# Outward shift of the neighbours, maximum shift of a host atom and defect formation energy across tellurium vacancies in crystals that contain sulfur

This covers 12 tellurium vacancies in crystals that contain sulfur. For each one the table gives outward shift of the neighbours, maximum shift of a host atom and defect formation energy, calculated with PET-OMat-S in UPET 0.3.1.

\begin{tabular}{lrrrrr}
\hline
crystal & crystal structure & defect & mean outward shift of neighbours (Å) & max. shift of a host atom (Å) & defect formation energy (eV) \\
\hline
Ge4SnTe4S & R3m & Te vacancy (site 1 of 4), cell of 29 atoms & 0.18 & 1.7 & 1.534 \\
TaTeS & F-43m & Te vacancy, cell of 23 atoms & 0.17 & 0.2 & 1.261 \\
PtSnTeSe2S & – & Te vacancy, sheet, cell of 35 atoms & 0.12 & 0.3 & 1.623 \\
ReTeS & F-43m & Te vacancy, cell of 23 atoms & 0.07 & 0.1 & 2.633 \\
In4Te5S & Cm & Te vacancy (site 2 of 3), cell of 29 atoms & 0.07 & 1.6 & 1.490 \\
Mo4Te6SeS & – & Te vacancy (site 3 of 6), sheet, cell of 23 atoms & 0.07 & 0.1 & 1.548 \\
ReMoTe2S2 & Imm2 & Te vacancy (next to 1 Mo and 2 Re), cell of 23 atoms & 0.04 & 0.0 & 2.637 \\
Pb2TeS & R-3m & Te vacancy, cell of 27 atoms & 0.04 & 0.3 & 1.879 \\
NbRe3Te4S4 & R3m & Te vacancy (next to 3 Re), cell of 23 atoms & 0.01 & 0.1 & 2.820 \\
Zn4Te2SeS & P3m1 & Te vacancy (site 2 of 2), cell of 31 atoms & -0.10 & 1.1 & 2.700 \\
Pb4TeS3 & Amm2 & Te vacancy, cell of 31 atoms & -0.17 & 0.4 & 1.912 \\
Zn2TeS & P3m1 & Te vacancy (site 3 of 3), cell of 35 atoms & -0.38 & 0.7 & 2.579 \\
\hline
\end{tabular}

The highest defect formation energy in the table belongs to the Te vacancy in NbRe3Te4S4 (2.820 eV). The lowest belongs to the Te vacancy in TaTeS (1.261 eV). There is a rough inverse trend. A larger outward shift of the neighbours mostly comes with a lower defect formation energy.

The Te vacancy in Pb4TeS3 and the Te vacancy in ReMoTe2S2 are a counterexample. With 0.04 Å against −0.17 Å, the Te vacancy in ReMoTe2S2 has the larger outward shift of the neighbours. But its defect formation energy is higher: 2.637 eV, against 1.912 eV for the Te vacancy in Pb4TeS3. The Te vacancy in NbRe3Te4S4 does not follow the tendency either, compared with the Te vacancy in Zn2TeS. Its outward shift of the neighbours is larger, at 0.01 Å against −0.38 Å. Its defect formation energy is higher, though, at 2.820 eV against 2.579 eV. Group the crystals by whether they contain rhenium. The 3 that do have a mean defect formation energy of 2.697 eV. The others come to 1.836 eV.

All defects here are neutral, and the energies refer to exchange of atoms with the pure elements.